## A computational survey of shear modulus and Grüneisen parameter in crystals of space group Pm-3m

This table collects PET-OMAD-S results for the shear modulus and Grüneisen parameter of 6 crystals of space group Pm-3m. I performed the calculations with UPET.

```
crystal   shear modulus (GPa)  Grüneisen parameter at 300 K
Na4Br3Cl                   13                          1.71
Ba3PbF8                    19                          1.81
K4Br3Cl                     8                          1.68
Li3AgBr4                   15                          1.77
Rb4Br3Cl                    7                          1.77
Ba4SeS3                    23                          1.53
```

Ba3PbF8 shows the largest Grüneisen parameter in the table, 1.81, while Ba4SeS3 shows the smallest, 1.53. Sorting the crystals by Grüneisen parameter reveals no clear pattern in the shear modulus. The Grüneisen parameter neither rises nor falls steadily in the series Na4Br3Cl 1.71, K4Br3Cl 1.68, Rb4Br3Cl 1.77.